This table holds calculated values of the volume per atom and maximum zone-centre phonon frequency without LO shift for 13 crystals that contain bromine, obtained with rVV10 in the unnamed plane-wave code.

```
crystal           structure  volume per atom (Å³)  max. phonon at Γ, no LO shift (cm⁻¹)
Ga2BrN                 P3m1                 21.23                                 586.5
ZnPb2Br6             I4/mmm                 29.09                                 189.3
SnAs2H22C16Br6F2        P-1                 13.53                                3126.8
BiTeBr                 Pnma                 34.31                                 144.2
Au5HBr4              I4/mmm                 27.46                                 152.6
C4S3Br4                 P-1                 22.34                                1359.7
PaBr3O                 C2/m                 29.03                                 554.4
Pb3I5Br                P3m1                 41.74                                 125.9
CdSnBr4              P4/nmm                 33.35                                 176.2
PbBr2                  R-3m                 35.69                                 122.7
GeSnBr4              P4/nmm                 38.19                                 274.5
GaSBr                  Pmmn                 23.58                                 306.3
SiH22C16Br6N2F2         P-1                 11.81                                3168.4
```

The maximum zone-centre phonon frequency without LO shift is highest for SiH22C16Br6N2F2, at 3168.4 cm⁻¹, and lowest for PbBr2, at 122.7 cm⁻¹. The table shows a general tendency for the volume per atom to decrease as the maximum zone-centre phonon frequency without LO shift increases, although not in every case.

An exception is GeSnBr4: its maximum zone-centre phonon frequency without LO shift of 274.5 cm⁻¹ is higher than that of Au5HBr4 (152.6 cm⁻¹), while its volume per atom of 38.19 Å³ is larger than that of Au5HBr4 (27.46 Å³). For the crystals that contain carbon, 3 in number, the mean maximum zone-centre phonon frequency without LO shift is 2551.6 cm⁻¹, while the remaining crystals average 263.3 cm⁻¹.